### A comparison of formation energy, mean nearest-neighbour distance, density and band gap among crystals that contain oxygen

The formation energy, mean nearest-neighbour distance, density and band gap shown below for 11 crystals that contain oxygen were calculated with r2SCAN, with every run done in the unnamed plane-wave code.

| crystal | structure | formation energy (eV/atom) | mean nearest-neighbour distance (Å) | density (g/cm³) | band gap (eV) |
|---|---|---|---|---|---|
| CoSbO3 | P4mm | -1.07 | 1.938 | 6.952 | 0.000 |
| LiCuO | I4/mmm | -1.30 | 1.873 | 4.266 | 1.488 |
| K4Na4I3ClO2 | Amm2 | -1.53 | 2.559 | 2.774 | 1.922 |
| Sr6GaBiO2 | P4/mmm | -1.59 | 2.763 | 5.140 | 0.000 |
| WSnO4 | I4_1md | -1.80 | 2.005 | 8.451 | 0.000 |
| MgZn3O4 | Pm-3m | -1.89 | 2.127 | 6.136 | 1.878 |
| Ba2IrO4 | I4/mmm | -2.12 | 2.213 | 8.208 | 0.000 |
| La3Mo2N3O4 | I-4m2 | -2.24 | 2.147 | 7.256 | 0.000 |
| SrTa2PbO6 | P4/mmm | -2.67 | 2.180 | 9.459 | 0.000 |
| ScAl2GaO6 | P2_1/c | -2.94 | 1.835 | 4.485 | 3.548 |
| Zr3GeO8 | P4/mmm | -2.97 | 2.165 | 6.213 | 0.478 |

SrTa2PbO6 has the highest density in the set, at 9.459 g/cm³, while the lowest density belongs to K4Na4I3ClO2, at 2.774 g/cm³. Where the band gap is larger, the density is usually lower. Zr3GeO8 goes against the trend when set beside Sr6GaBiO2. Its band gap is larger, 0.478 eV against 0.000 eV, while its density is higher, 6.213 g/cm³ against 5.140 g/cm³.